### Point defects in crystals that contain tungsten: density of states near the Fermi level, defect formation energy, maximum shift of a host atom and outward shift of the neighbours

The table below lists the density of states near the Fermi level, defect formation energy, maximum shift of a host atom and outward shift of the neighbours of 14 point defects in crystals that contain tungsten, all calculated with PBEsol in the unnamed code.

| crystal | crystal structure | defect | DOS within 0.4 eV of the Fermi level (states/eV per atom) | defect formation energy (eV) | max. shift of a host atom (Å) | mean outward shift of neighbours (Å) |
|---|---|---|---|---|---|---|
| YWO4 | Cmmm | W-on-Y antisite, cell of 24 atoms | 0.435 | 5.5 | 0.29 | -0.237 |
| Zr2W2C3 | R3m | W vacancy (site 1 of 2), cell of 27 atoms | 0.357 | 3.8 | 0.19 | 0.018 |
| Ta8W | I4/mmm | Ta vacancy (8-fold site), cell of 26 atoms | 1.166 | 3.2 | 0.12 | -0.102 |
| NbW2S6 | – | S-on-W antisite (site 1 of 2), sheet, cell of 27 atoms | 0.425 | 4.8 | 0.11 | 0.078 |
| W2MoSi6 | C2/m | Si vacancy (next to 3 Mo, 5 Si and 2 W), cell of 26 atoms | 0.353 | 3.0 | 0.11 | -0.024 |
| NaTiWO4 | – | Na vacancy, sheet, cell of 27 atoms | 0.357 | 0.1 | 0.09 | 0.073 |
| Zr2WSi2 | P4/mbm | W vacancy, cell of 29 atoms | 0.415 | 2.2 | 0.08 | 0.039 |
| Pt2W | Immm | Pt-on-W antisite, cell of 27 atoms | 0.602 | -0.1 | 0.03 | 0.029 |
| Nb2WCN2 | P3m1 | C vacancy, cell of 23 atoms | 0.358 | 3.2 | 0.03 | 0.007 |
| NbWSi3Ge | Pm | Ge-on-Si antisite (next to 4 Ge, 3 Nb, 1 Si and 2 W), cell of 24 atoms | 0.267 | 0.5 | 0.03 | 0.019 |
| Ta2WMoC4 | Amm2 | W-on-Ta antisite (site 1 of 2), cell of 24 atoms | 0.480 | 0.0 | 0.03 | -0.028 |
| Ti5Ru4W | P4/mmm | Ti-on-W antisite, cell of 40 atoms | 0.515 | -0.2 | 0.02 | 0.011 |
| TiNbAl12W2 | I4/mmm | Ti-on-W antisite, cell of 32 atoms | 0.293 | -1.3 | 0.02 | -0.006 |
| TiW2CN2 | P-6m2 | N-on-C antisite, cell of 24 atoms | 0.204 | -0.4 | 0.01 | 0.004 |

Of the crystals listed, the W-on-Y antisite in YWO4 has the largest maximum shift of a host atom (0.29 Å) and the N-on-C antisite in TiW2CN2 the smallest (0.01 Å). As a general trend, a crystal with a larger maximum shift of a host atom tends to have a higher defect formation energy too. The trend does not hold for the Na vacancy in NaTiWO4 and the C vacancy in Nb2WCN2. Although the maximum shift of a host atom of the Na vacancy in NaTiWO4 is larger (0.09 Å against 0.03 Å), its defect formation energy of 0.1 eV is lower than the 3.2 eV of the C vacancy in Nb2WCN2.